This entry collects Young's modulus, minimum optical phonon frequency and density for 9 crystals of two elements. The values come from r2SCAN+D3(BJ)-ATM calculations carried out in the unnamed plane-wave code.

| crystal | structure | Young's modulus (GPa) | min. optical phonon at Γ (cm⁻¹) | density (g/cm³) |
|---|---|---|---|---|
| SiO2 | rutile | 553 | 230.9 | 4.29 |
| AlP | wurtzite | 127 | 110.2 | 2.36 |
| AlAs | wurtzite | 111 | 75.6 | 3.74 |
| V2O5 | Pmmn | 99 | 64.3 | 3.45 |
| SnO | P4/nmm | 70 | 115.8 | 6.44 |
| InSe | R3m | 37 | 40.4 | 5.41 |
| MgCl2 | R-3m | 33 | 161.1 | 2.37 |
| ZnCl2 | R-3m | 33 | 127.7 | 3.55 |
| CdCl2 | R-3m | 27 | 133.5 | 4.05 |

The Young's modulus ranges from 27 GPa for CdCl2 to 553 GPa for SiO2. Knowing the minimum optical phonon frequency of a crystal in this set gives little indication of its Young's modulus.